### Mean nearest-neighbour distance and formation energy across a set of crystals that contain sulfur

In this section we turn to 14 crystals that contain sulfur, whose mean nearest-neighbour distance and formation energy were calculated with rev-vdW-DF2 using VASP and are set out in the table below. The mean atomic mass in the table is not a result of the calculations but follows directly from the chemical formula.

```
crystal,structure,mean atomic mass (u),mean nearest-neighbour distance (Å),formation energy (eV/atom)
SiSnS2F2,Pmn2_1,41,2.007,-1.47
Ga2NiS4,P-3m1,47,2.282,-0.64
SiSbS3,R-3,49,2.287,-0.50
PtSeS,P2_1/m,102,2.445,-0.42
Ga4Ag4Se7S,Pm,81,2.445,-0.31
TiW2SnS8,P-6m2,66,2.466,-0.80
NbW2Mo3Se6S6,P-62m,79,2.480,-0.87
In4Se3S,P-3m1,91,2.640,-0.51
Sn4TeS7,R3m,69,2.659,-0.19
ZrHf2Te4SeS,Cm,119,2.714,-1.06
Sc2Ge2Te4S,R3m,86,2.775,-0.72
Bi3SbSe4S2,Cm,113,2.835,-0.39
Sn4Te7S,Pm,117,2.839,-0.09
Pb6Te3Se2S,Pmm2,151,3.093,-0.48
```

Of the crystals listed, Pb6Te3Se2S has the largest mean nearest-neighbour distance, 3.093 Å, and SiSnS2F2 the smallest, at 2.007 Å. The mean nearest-neighbour distance broadly follows the mean atomic mass, so that crystals whose mean atomic mass is higher tend to have a mean nearest-neighbour distance that is larger too. A departure from this tendency is seen for PtSeS and Sn4TeS7. Of the two, PtSeS has the higher mean atomic mass, 102 u compared with 69 u, whereas its mean nearest-neighbour distance, 2.445 Å, is smaller than the 2.659 Å of Sn4TeS7.